### Quasiparticle mass enhancement and maximum instantaneous d-shell moment for a set of crystals that contain germanium

For 18 crystals that contain germanium, the quasiparticle mass enhancement and maximum instantaneous d-shell moment given here were calculated with PBEsol+DMFT, using w2dynamics 1.1.5 on the bands of Quantum ESPRESSO 7.5. The crystal structures had been relaxed with PBEsol before these calculations. DMFT describes the paramagnet at 600 K.

<table>
<tr><th>crystal</th><th>mass enhancement</th><th>max. instantaneous moment of a d shell (μB)</th></tr>
<tr><td>Ni3Ge (Cu3Au type)</td><td>1.6</td><td>1.0</td></tr>
<tr><td>GaCo3Ge2 (P6/mmm)</td><td>1.5</td><td>1.4</td></tr>
<tr><td>BaCo2Ge2 (I4/mmm)</td><td>1.3</td><td>1.4</td></tr>
<tr><td>CaCoNiGe2 (I-4m2)</td><td>1.4</td><td>1.4</td></tr>
<tr><td>TiCoGe (P-62m)</td><td>1.4</td><td>1.6</td></tr>
<tr><td>TiGe (P2_13)</td><td>1.2</td><td>1.6</td></tr>
<tr><td>Mo3Ge (Pm-3n)</td><td>1.1</td><td>1.7</td></tr>
<tr><td>Fe3Ge2Pb (P6/mmm)</td><td>2.6</td><td>1.9</td></tr>
<tr><td>FeGe (P6/mmm)</td><td>2.6</td><td>1.9</td></tr>
<tr><td>FeGePb (Ima2)</td><td>3.6</td><td>2.1</td></tr>
<tr><td>Fe3GePb2 (P-6m2)</td><td>3.5</td><td>2.1</td></tr>
<tr><td>AlFe6Ge2 (P-62m)</td><td>2.8</td><td>2.1</td></tr>
<tr><td>Fe6Ge2B (P-62m)</td><td>3.7</td><td>2.2</td></tr>
<tr><td>Mn3Ge (Pm-3n)</td><td>2.3</td><td>2.2</td></tr>
<tr><td>MnCrGe (P6_3/mmc)</td><td>2.1</td><td>2.2</td></tr>
<tr><td>MnGe (P2_13)</td><td>2.7</td><td>2.3</td></tr>
<tr><td>Fe6SiGeSn (P-6)</td><td>3.9</td><td>2.3</td></tr>
<tr><td>Mn3ZnGe2 (P6/mmm)</td><td>4.3</td><td>2.5</td></tr>
</table>

Crystals with a larger maximum instantaneous d-shell moment mostly also have a larger quasiparticle mass enhancement. For Mo3Ge (maximum instantaneous d-shell moment 1.7 μB, quasiparticle mass enhancement 1.1) and Ni3Ge (maximum instantaneous d-shell moment 1.0 μB, quasiparticle mass enhancement 1.6), the tendency fails: the larger maximum instantaneous d-shell moment belongs to Mo3Ge, yet its quasiparticle mass enhancement is smaller. Likewise, Mn3Ge has a larger maximum instantaneous d-shell moment than FeGePb (2.2 μB and 2.1 μB), and yet the quasiparticle mass enhancement of Mn3Ge, 2.3, is smaller than that of FeGePb, 3.6. The quasiparticle mass enhancement ranges from 1.1 for Mo3Ge to 4.3 for Mn3ZnGe2. Among the 7 crystals that contain iron, the quasiparticle mass enhancement averages 3.2, while the others average 1.9.